Table of outward shift of the neighbours, maximum shift of a host atom and defect formation energy for titanium vacancies in crystals that contain aluminium

I ran PET-MAD-S 1.6 calculations in UPET for 9 titanium vacancies in crystals that contain aluminium, and the table collects their outward shift of the neighbours, maximum shift of a host atom and defect formation energy.

<table>
<tr><th>crystal</th><th>crystal structure</th><th>defect</th><th>mean outward shift of neighbours (Å)</th><th>max. shift of a host atom (Å)</th><th>defect formation energy (eV)</th></tr>
<tr><td>Ti2AlC</td><td>P6_3/mmc</td><td>Ti vacancy, cell of 31 atoms</td><td>0.08</td><td>0.090</td><td>5.1</td></tr>
<tr><td>Ti2AlGa</td><td>Pmmm</td><td>Ti vacancy, cell of 31 atoms</td><td>-0.03</td><td>0.102</td><td>1.9</td></tr>
<tr><td>TiTaAl6</td><td>P4/mmm</td><td>Ti vacancy, cell of 31 atoms</td><td>-0.03</td><td>0.163</td><td>3.1</td></tr>
<tr><td>TiNbAlC</td><td>P-6m2</td><td>Ti vacancy, +0.5% biaxial strain in the (0001) plane, cell of 31 atoms</td><td>0.04</td><td>0.072</td><td>4.8</td></tr>
<tr><td>TiTaAlC</td><td>P6_3mc</td><td>Ti vacancy, cell of 31 atoms</td><td>0.04</td><td>0.071</td><td>4.6</td></tr>
<tr><td>Ti2NbAl5</td><td>Pmm2</td><td>Ti vacancy (next to 10 Al and 2 Ti), cell of 31 atoms</td><td>-0.03</td><td>0.118</td><td>2.0</td></tr>
<tr><td>TiTaAl4</td><td>Amm2</td><td>Ti vacancy, cell of 35 atoms</td><td>-0.03</td><td>0.056</td><td>2.1</td></tr>
<tr><td>TiNb3Al2C2</td><td>P3m1</td><td>Ti vacancy, cell of 31 atoms</td><td>0.06</td><td>0.084</td><td>4.8</td></tr>
<tr><td>TiAl6W</td><td>Cmmm</td><td>Ti vacancy, cell of 31 atoms</td><td>-0.03</td><td>0.163</td><td>2.4</td></tr>
</table>

The highest defect formation energy in the table belongs to the Ti vacancy in Ti2AlC (5.1 eV), the lowest to the Ti vacancy in Ti2AlGa (1.9 eV). Where the defect formation energy is higher, the outward shift of the neighbours is usually larger too. Averaged over the 4 crystals that contain carbon, the defect formation energy is 4.8 eV, against 2.3 eV for the rest. All defects here are neutral. Their energies refer to exchanging atoms with the pure elements.